Volume per atom and shear modulus of crystals that contain lead

For 10 crystals that contain lead, volume per atom and shear modulus were calculated with MACE-MPA-0, using MACE 0.3.16. The table gives the results.

| crystal | structure | volume per atom (Å³) | shear modulus (GPa) |
|---|---|---|---|
| Pb4Te3S | Pm-3m | 33.722 | 20 |
| Ba2CaPbO | P4/mmm | 30.894 | 23 |
| Pb4Se3S | Pmmm | 29.512 | 22 |
| PbS | rock salt | 27.257 | 25 |
| FeGePb | Pbcm | 18.759 | 23 |
| Ba3Hf2PbO9 | P4/mmm | 15.389 | 79 |
| BaHf2PbO6 | Pmm2 | 14.761 | 79 |
| NaPbO2 | P4/mmm | 14.144 | 48 |
| Si2PbN4 | Pm | 12.342 | 51 |
| SrGe2PbO6 | R-3m | 11.742 | 99 |

Sorting by shear modulus brings out an inverse trend. A higher shear modulus generally means a smaller volume per atom. Against the trend, Ba3Hf2PbO9 has a higher shear modulus than NaPbO2, 79 GPa against 48 GPa, and a volume per atom that is larger, 15.389 Å³ against 14.144 Å³. Pb4Te3S has the largest volume per atom in the table, 33.722 Å³. SrGe2PbO6 has the smallest, 11.742 Å³. Split the table into the 3 crystals that contain sulfur and the rest. The mean volume per atom is 30.164 Å³ in the first group and 16.862 Å³ in the second.